### Calculated minimum direct gap, density and volume per atom of crystals that contain hafnium

Each row of the table is one of 8 crystals that contain hafnium. The minimum direct gap, density and volume per atom are given for each. The calculations used PBE+D3(BJ) and were run in VASP.

| crystal | minimum direct gap (eV) | density (g/cm³) | volume per atom (Å³) |
|---|---|---|---|
| HfTiI8 (C2) | 1.0 | 5.49 | 37.55 |
| Hf3SnSe8 (P-3m1) | 1.0 | 7.18 | 24.77 |
| HfSn2S6 (P-3m1) | 1.6 | 5.06 | 22.20 |
| Hf5Se8S2 (P3m1) | 1.2 | 7.42 | 23.69 |
| Hf2SnSe6 (P-3m1) | 1.0 | 7.07 | 24.76 |
| Hf5Se2S8 (P-3m1) | 1.3 | 6.56 | 22.06 |
| Hf3SnS8 (P-3m1) | 1.6 | 5.78 | 21.79 |
| Hf3SnO8 (P-3m1) | 2.4 | 7.81 | 13.86 |

Here is a simple series: Hf3SnO8 2.4 eV, Hf3SnS8 1.6 eV, Hf3SnSe8 1.0 eV. Going down the group, the minimum direct gap decreases every time. The minimum direct gap and the volume per atom tend to move in opposite directions in this table. A crystal with a larger minimum direct gap will most often have a smaller volume per atom. A few may break the pattern. Here is a case that breaks the rule. HfSn2S6 has a minimum direct gap of 1.6 eV, Hf5Se2S8 one of 1.3 eV. So the minimum direct gap is larger for HfSn2S6. Its volume per atom is 22.20 Å³, though, and that is larger than 22.06 Å³ for Hf5Se2S8.